Maximum atomic spin moment and gap between filled and empty levels of point defects in crystals that contain oxygen

The table lists the maximum atomic spin moment and gap between filled and empty levels of 11 point defects in crystals that contain oxygen, calculated with r2SCANh in VASP. The crystal structures come from an earlier relaxation with PBEsol.

| crystal | crystal structure | defect | max. spin moment of an atom (μB) | gap between filled and empty levels (eV) |
|---|---|---|---|---|
| Ta2O5 | Pmmn | 5% N | 0.563 | 0.88 |
| TaAgO3 | R-3c | Ti-doped, cell of 40 atoms | 0.076 | 0.00 |
| Li3CrO4 | Pmn2_1 | 6.25% F | 1.835 | 1.45 |
| Li2TiO3 | Immm | Ti vacancy, cell of 29 atoms | 0.501 | 0.00 |
| YNbO4 | P2/c | H interstitial, cell of 25 atoms | 0.666 | 0.76 |
| Ba3Ta2NiO9 | P-3m1 | O vacancy (next to 2 Ta), cell of 29 atoms | 1.705 | 0.57 |
| SiO2 | P1 | N-doped, cell of 24 atoms | 0.588 | 2.95 |
| GeC3O8 | C2 | Ga-doped, cell of 24 atoms | 0.206 | 0.00 |
| Mg2TiO4 | Imma | Mg-on-Ti antisite, cell of 28 atoms | 0.338 | 0.00 |
| ScNbGe2O8 | I-4 | Ge vacancy (site 1 of 2), cell of 23 atoms | 0.693 | 1.69 |
| LiCoO2 | R-3m | Zn-doped, cell of 28 atoms | 0.117 | 0.00 |

Crystals with a larger maximum atomic spin moment mostly have a larger gap between filled and empty levels as well. The tendency does not hold for the O vacancy in Ba3Ta2NiO9 and N-doped SiO2. Although the O vacancy in Ba3Ta2NiO9 has a larger maximum atomic spin moment (1.705 μB against 0.588 μB), its gap between filled and empty levels is smaller than that of N-doped SiO2 (0.57 eV against 2.95 eV). The smallest maximum atomic spin moment belongs to Ti-doped TaAgO3 (0.076 μB), the largest maximum atomic spin moment to Li3CrO4 with 6.25% F (1.835 μB).